Table of mean nearest-neighbour distance and density for crystals that contain ruthenium

This report covers 9 crystals that contain ruthenium. Their mean nearest-neighbour distance and density were obtained from HSE06 calculations carried out with the unnamed plane-wave code.

```
crystal      structure  mean nearest-neighbour distance (Å)  density (g/cm³)
Al3Ru3W2         P-6m2                                 2.65            10.94
RuPb2           P4/mmm                                 2.85            12.08
Al6CoRh2Ru3       Cmmm                                 2.53             7.86
Ca2ScRuO6        Fm-3m                                 2.09             4.39
NbRu3         P6_3/mmc                                 2.68            11.53
RuSi             P2_13                                 2.36             8.35
RuSe2           rutile                                 2.42             7.23
Ca2LiRuO6         I4/m                                 1.98             4.29
Ru3W          P6_3/mmc                                 2.67            14.64
```

A larger mean nearest-neighbour distance is usually found in the crystals with a higher density, although not in every case. Compare RuSi with Al6CoRh2Ru3. Although RuSi has a higher density (8.35 g/cm³ versus 7.86 g/cm³), its mean nearest-neighbour distance is smaller (2.36 Å versus 2.53 Å).

Calculations of this kind do not tell us whether all of these crystals can actually be made. Some of them exist only on paper.